Calculated maximum atomic spin moment, density of states near the Fermi level and work function of films with (001) faces

The table lists the maximum atomic spin moment, density of states near the Fermi level and work function of 6 films with (001) faces, calculated with vdW-DF-cx in SIESTA. Structures come from an earlier relaxation with PBE.

| crystal | crystal structure | film | max. spin moment of an atom (μB) | DOS within 0.2 eV of the Fermi level (states/eV per atom) | work function (eV) |
|---|---|---|---|---|---|
| FeCo4(001) | Immm | 12.6 Å | 2.631 | 1.083 | 4.107 |
| Fe3Ni2(001) | Immm | 13.3 Å | 2.614 | 0.936 | 3.943 |
| CoNiPt(001) | P2/m | 19.2 Å | 1.864 | 1.255 | 4.973 |
| Co3Cu2(001) | Immm | 19.0 Å | 1.605 | 1.052 | 4.329 |
| Ni3Pt2(001) | C2/m | 4.2 Å | 0.945 | 1.877 | 4.621 |
| NiPd(001) | Pmmn | 10.8 Å | 0.842 | 1.756 | 4.604 |

The density of states near the Fermi level is highest for Ni3Pt2(001) and lowest for Fe3Ni2(001), with values of 1.877 states/eV per atom and 0.936 states/eV per atom. The work function mostly follows the density of states near the Fermi level. A crystal whose density of states near the Fermi level is higher usually also has a larger work function. An exception appears with FeCo4(001), whose density of states near the Fermi level of 1.083 states/eV per atom exceeds that of Co3Cu2(001) (1.052 states/eV per atom). Its work function, 4.107 eV, is nevertheless smaller than that of Co3Cu2(001), 4.329 eV.